Table: minimum direct gap and effective electron mass for crystals that contain antimony

For 16 crystals that contain antimony, the minimum direct gap and effective electron mass were computed with SCAN in VASP 6.6.1. The table shows them. The structures used here were relaxed beforehand with PBEsol. Unlike the other columns, the mean atomic mass follows directly from the formula.

```
crystal	mean atomic mass (u)	minimum direct gap (eV)	electron mass (mₑ)
TaSbN2O (Fmmm)	69	0.410	0.197
Al2Ga2InSb5 (Imm2)	92	0.425	0.036
AlIn2Sb2P (I-4m2)	89	0.472	0.046
Al2GaIn2Sb5 (Cm)	96	0.503	0.035
Al2In4SbP5 (Pm)	66	0.600	0.117
AlGaSbP (Pmm2)	62	0.601	0.159
InAlSb2 (Pmn2_1)	96	0.630	0.132
Al3GaSb2As2 (Cmm2)	68	0.721	0.130
Al5InSb2As4 (Pmm2)	66	0.873	0.164
IrSbTe (Pca2_1)	147	0.906	0.635
Al5SbAs2P2 (I-4m2)	47	1.260	0.365
NaSbTeSe (R3m)	88	1.356	0.159
K4BeSb2 (R-3m)	58	1.472	0.272
Na2NbSbO6 (P4/mmm)	36	2.341	0.263
Li2NbSbO6 (P4/mmm)	32	2.555	0.273
BiSbO4 (C2/c)	66	3.225	0.679
```

Of the crystals in the table, BiSbO4 has the largest effective electron mass, 0.679 mₑ, and Al2GaIn2Sb5 the smallest effective electron mass, 0.035 mₑ. In most cases, the crystal with the larger minimum direct gap also has the larger effective electron mass. Not every pair follows the tendency. Al3GaSb2As2 has a larger minimum direct gap than TaSbN2O (0.721 eV against 0.410 eV), yet its effective electron mass of 0.130 mₑ is smaller than the 0.197 mₑ of TaSbN2O. Likewise, the minimum direct gap of Na2NbSbO6 is larger than that of IrSbTe (2.341 eV and 0.906 eV), yet its effective electron mass is smaller, with 0.263 mₑ for Na2NbSbO6 and 0.635 mₑ for IrSbTe. Averaged over the 6 crystals that contain indium, the effective electron mass is 0.088 mₑ, against 0.313 mₑ for the rest.